**Work function and density of states near the Fermi level for films that contain silver**

The table below gives calculated work function and density of states near the Fermi level for 7 films that contain silver, obtained with PBE+D3(BJ) as implemented in CP2K 2026.2. Geometry relaxation was done separately with PBE, and the resulting structures were used as they stood.

```
crystal	crystal structure	film	work function (eV)	DOS within 0.2 eV of the Fermi level (states/eV per atom)
Ag3Sn(100)	Pmmn	9.8 Å	4.4	0.27
Cd2AgAu(111)	–	7 Å, Cd at the surface	4.1	0.32
SrAg2(110)	Imma	4.1 Å	3.0	0.35
Mg2AgAu(111)	–	7 Å, Mg at the surface	4.3	0.37
InAg3(111)	Cu3Au type	7.3 Å	4.3	0.44
Ag3Au(111)	–	7 Å, Ag at the surface	4.8	0.48
In4CuAg(100)	I422	10.3 Å	3.8	0.49
```

The largest work function in the table belongs to Ag3Au(111) (4.8 eV), and the smallest to SrAg2(110) (3.0 eV). There is no discernible trend connecting density of states near the Fermi level with work function in this set. Averaged over the 3 entries that contain gold, the work function is 4.4 eV, compared with 3.9 eV for the rest.